**Table of ionisation energy, minimum direct gap and electron affinity for films that contain carbon**

For 6 films that contain carbon, the ionisation energy, minimum direct gap and electron affinity were calculated with PW91 in VASP and are given in the table. Structure relaxation had been done separately with PBEsol.

| crystal | crystal structure | film | ionisation energy (eV) | minimum direct gap (eV) | electron affinity (eV) |
|---|---|---|---|---|---|
| AlInCO(11-20) | P3m1 | 8.7 Å | 4.847 | 0.3 | 4.69 |
| Si3C(100) | Pmn2_1 | 10.0 Å | 4.890 | 0.8 | 4.41 |
| Si3GeC2(110) | C222_1 | 13.6 Å | 4.780 | 0.7 | 4.19 |
| VGaC2(11-20) | P6_3mc | 5.0 Å | 4.521 | 0.5 | 4.17 |
| Al2CS(11-20) | R3m | 6.9 Å | 4.884 | 1.2 | 3.76 |
| SiC(10-10) | P6_3mc | 10.7 Å, H-capped | 5.067 | 2.6 | 2.47 |

Among these crystals, the ionisation energy is highest for SiC(10-10) (5.067 eV) and lowest for VGaC2(11-20) (4.521 eV). Most crystals with a higher ionisation energy also show a larger minimum direct gap. Compared with Si3GeC2(110), AlInCO(11-20) goes against the tendency. Its ionisation energy is higher (4.847 eV against 4.780 eV), but its minimum direct gap is smaller (0.3 eV against 0.7 eV). For the 3 crystals that contain silicon, the mean ionisation energy is 4.912 eV, against 4.751 eV for the rest.